Results for crystals that contain nitrogen: minimum direct gaps

For 12 crystals that contain nitrogen, the minimum direct gaps were calculated with HSE06 using the unnamed code and are given below. The structures used here were obtained from an earlier relaxation with PBEsol. Mean atomic masses follow from the composition and are not outputs of the calculations.

\begin{tabular}{lrrr}
\hline
crystal & structure & minimum direct gap (eV) & mean atomic mass (u) \\
\hline
AlN & zinc blende & 5.497 & 20.49 \\
InAlN2 & P-3m1 & 2.593 & 42.45 \\
Ga3AlN4 & R-3m & 3.025 & 36.52 \\
Al2InBN4 & P-42m & 3.244 & 29.45 \\
Al2GaInN4 & P-42m & 3.124 & 36.82 \\
Sc3AlN4 & R-3m & 2.654 & 27.23 \\
Sc3V3N8 & P-6 & 1.999 & 28.55 \\
Al2GaN3 & P3m1 & 4.449 & 27.62 \\
In3BN4 & Pm & 1.164 & 51.41 \\
Y2AlGaN4 & R3m & 2.147 & 41.32 \\
ZrTlCuN2 & P-4m2 & 0.185 & 77.43 \\
Mg2SiSnN4 & I-4 & 3.713 & 31.43 \\
\hline
\end{tabular}

Among these crystals, the minimum direct gap of AlN is largest, at 5.497 eV. That of ZrTlCuN2 is smallest, at 0.185 eV. A higher mean atomic mass mostly goes with a smaller minimum direct gap. Compared with Sc3V3N8, Al2GaInN4 has a higher mean atomic mass, 36.82 u against 28.55 u, and nevertheless a larger minimum direct gap, 3.124 eV against 1.999 eV. The mean minimum direct gap is 3.342 eV among the 8 crystals that contain aluminium and 1.765 eV among the others.